**Table of mean nearest-neighbour distance and density for crystals of space group R3m that contain sulfur**

The table below lists mean nearest-neighbour distance and density for 13 crystals of space group R3m that contain sulfur. These are calculated values, obtained with PBEsol using ABINIT.

| crystal | mean nearest-neighbour distance (Å) | density (g/cm³) |
|---|---|---|
| SnPbSeS | 2.93 | 6.981 |
| CdSnSeS | 2.79 | 6.163 |
| GeSnSeS | 2.73 | 5.499 |
| Tl3SbS3 | 2.69 | 7.380 |
| TlCdSbS | 2.67 | 6.349 |
| InCdSbS | 2.61 | 5.313 |
| ScCdSbS | 2.57 | 4.419 |
| KNbS3 | 2.50 | 3.311 |
| MgS | 2.45 | 2.072 |
| CdZnS2 | 2.37 | 4.593 |
| Zn2HgS3 | 2.35 | 5.610 |
| MgZn2S3 | 2.34 | 3.429 |
| Al2CS | 2.04 | 2.647 |

The density is highest for Tl3SbS3, with 7.380 g/cm³, and lowest for MgS, with 2.072 g/cm³. The mean nearest-neighbour distance and the density broadly move together here. A larger mean nearest-neighbour distance usually means a higher density, though not in every case. ScCdSbS goes against this. Its mean nearest-neighbour distance is larger than that of Zn2HgS3 (2.57 Å against 2.35 Å), yet its density is lower (4.419 g/cm³ against 5.610 g/cm³). Zn2HgS3 and MgZn2S3 almost match in mean nearest-neighbour distance (2.35 Å, 2.34 Å), and still the density separates them clearly (5.610 g/cm³, 3.429 g/cm³).